Calculated values of the formation energy, Young's modulus, mean nearest-neighbour distance and bulk modulus for 16 crystals that contain lead are summarized below. The calculations used MACE-MPA-0 as implemented in MACE.

| crystal | formation energy (eV/atom) | Young's modulus (GPa) | mean nearest-neighbour distance (Å) | bulk modulus (GPa) |
|---|---|---|---|---|
| KPbBr3 (cubic perovskite) | -1.35 | 18 | 3.236 | 19.8 |
| CuPbO2 (P4/mmm) | -0.86 | 100 | 2.160 | 103.4 |
| Si5Pb (P3m1) | 0.22 | 77 | 2.419 | 69.5 |
| SnPbCl4 (R-3m) | -1.19 | 28 | 3.029 | 38.8 |
| TaRuPb2O6 (P4/mmm) | -1.76 | 150 | 2.145 | 167.7 |
| SrRu2PbO6 (Amm2) | -1.49 | 134 | 2.130 | 123.4 |
| Pb4Se3S (Pm-3m) | -0.56 | 57 | 3.091 | 45.2 |
| Sr2RuPbO6 (C2/m) | -1.86 | 136 | 2.181 | 109.1 |
| HfNbPb2O6 (I4mm) | -2.39 | 93 | 2.119 | 111.2 |
| SrAg4PbO4 (C2) | -0.95 | 30 | 2.154 | 35.1 |
| LiOsPb2O6 (Fm-3m) | -1.35 | 69 | 2.112 | 76.0 |
| Pb4Te2SeS (P4/mmm) | -0.44 | 53 | 3.144 | 40.1 |
| Pb2SeS (Fd-3m) | -0.56 | 58 | 3.044 | 46.4 |
| Cs2PbCl6 (Fm-3m) | -1.48 | 13 | 2.863 | 8.7 |
| Si5SnPbC5 (P3m1) | 0.17 | 100 | 1.998 | 92.3 |
| Si5Ge6Pb (Cm) | 0.10 | 84 | 2.436 | 65.1 |

The mean nearest-neighbour distance and the bulk modulus broadly move in opposite directions: a larger mean nearest-neighbour distance usually goes with a lower bulk modulus. An example that departs from the trend is TaRuPb2O6. Its mean nearest-neighbour distance of 2.145 Å lies above the 1.998 Å of Si5SnPbC5, yet its bulk modulus is higher: 167.7 GPa against 92.3 GPa. The largest mean nearest-neighbour distance in the table belongs to KPbBr3 (3.236 Å), and the smallest to Si5SnPbC5 (1.998 Å). TaRuPb2O6 and SrAg4PbO4 have nearly the same mean nearest-neighbour distance, 2.145 Å and 2.154 Å, but clearly different bulk moduli, 167.7 GPa and 35.1 GPa.